**Minimum direct gaps of crystals with the rock-salt structure**

Listed here are 6 crystals with the rock-salt structure with their minimum direct gaps. The values come from calculations with r2SCAN+SOC, run in VASP 6.6.1. Structural relaxation preceded these calculations and was done with PBEsol. Mean atomic masses in the table come directly from the formulas, not from the calculations.

```
crystal  mean atomic mass (u)  minimum direct gap (eV)
TlI                     165.6                     1.92
TlBr                    142.1                     2.10
BaSe                    108.2                     2.36
TlCl                    119.9                     2.36
SrSe                     83.3                     3.04
CaSe                     59.5                     3.30
```

Between TlI, at 1.92 eV, and CaSe, at 3.30 eV, lie all other minimum direct gaps of the table. The minimum direct gap and the mean atomic mass mostly move in opposite directions in this table. Split by whether they contain selenium, the crystals give mean minimum direct gaps of 2.90 eV for the 3 that do and 2.13 eV for the others.